### On the formation energy and density of crystals of space group P4/mmm

We calculated the formation energy and density of 9 crystals of space group P4/mmm with PBE, running VASP 6.6.1, and the values are set out in the table below.

| crystal | formation energy (eV/atom) | density (g/cm³) |
|---|---|---|
| Ba3Ti2RuO9 | -2.6834 | 6.4 |
| Ce3SnO8 | -2.8929 | 7.0 |
| Hf2InAgO6 | -2.1697 | 8.3 |
| NbAl | -0.2935 | 5.9 |
| InNi6Sn | -0.1182 | 9.3 |
| Cs4RbI3Br2 | -1.6959 | 4.1 |
| MnCd3 | 0.1593 | 8.2 |
| DyBi2BrO4 | -1.9530 | 8.3 |
| Al4CuRh | -0.3610 | 4.5 |

The formation energy and the density did not show any clear connection here. The values of the density spanned the range between Cs4RbI3Br2, with 4.1 g/cm³, and InNi6Sn, with 9.3 g/cm³.